The mean nearest-neighbour distance and formation energy of crystals that contain vanadium from calculations

In this section we compare 8 crystals that contain vanadium. With LAK in VASP, we calculate their mean nearest-neighbour distance and formation energy, which the table lists. Unlike the other columns, the mean atomic mass is not a calculated result but follows from the formula.

\begin{tabular}{lrrrr}
\hline
crystal & structure & mean nearest-neighbour distance (Å) & mean atomic mass (u) & formation energy (eV/atom) \\
\hline
LiV4BiO12 & P-1 & 1.7935 & 34 & -2.4269 \\
VClF3 & cubic perovskite & 2.1499 & 29 & -2.3305 \\
Ta2VN3 & P-6 & 2.0652 & 76 & -1.1779 \\
V2WN3 & P-62c & 2.1156 & 55 & -0.9615 \\
V2SiS2N2 & P-6m2 & 2.0884 & 32 & -0.9010 \\
VGa & P4/mmm & 2.6654 & 60 & -0.2615 \\
TaVSi2 & Pmmm & 2.5541 & 72 & -0.1835 \\
VMo & CsCl type & 2.6874 & 73 & -0.1103 \\
\hline
\end{tabular}

Most crystals follow one pattern here: the larger the mean nearest-neighbour distance, the higher the formation energy. Compared with V2SiS2N2, VClF3 goes against the trend. It has a larger mean nearest-neighbour distance, 2.1499 Å instead of 2.0884 Å, and still its formation energy of -2.3305 eV/atom is lower than the -0.9010 eV/atom of V2SiS2N2.